## Calculated mean nearest-neighbour distance and density of crystals that contain oxygen

In the table below, 7 crystals that contain oxygen are listed together with their mean nearest-neighbour distance and density, which were calculated with PET-OMat-S+D3(BJ) using UPET 0.3.1. The mean atomic mass is determined by the formula alone and does not come from the calculations.

| crystal | structure | mean nearest-neighbour distance (Å) | mean atomic mass (u) | density (g/cm³) |
|---|---|---|---|---|
| Ba4Bi2O | I4/mmm | 3.044 | 140 | 6.3 |
| KSrHfBiO6 | F-43m | 2.237 | 61 | 7.0 |
| Y2Zr2O7 | Fd-3m | 2.134 | 43 | 5.4 |
| Y3TaO7 | Cmcm | 2.095 | 51 | 6.4 |
| CaTiO3 | cubic perovskite | 2.091 | 27 | 3.9 |
| LuYAl2O6 | P-3m1 | 1.929 | 41 | 6.0 |
| Cu2SO4 | Fddd | 1.608 | 32 | 4.2 |

Ba4Bi2O is found to have the largest mean nearest-neighbour distance in the table (3.044 Å), while Cu2SO4 has the smallest (1.608 Å). A larger mean nearest-neighbour distance tends to go with a higher mean atomic mass in this table. Y2Zr2O7 and Y3TaO7 run against this tendency. Although Y2Zr2O7 has the larger mean nearest-neighbour distance (2.134 Å, compared with 2.095 Å for Y3TaO7), its mean atomic mass of 43 u is lower than the 51 u of Y3TaO7.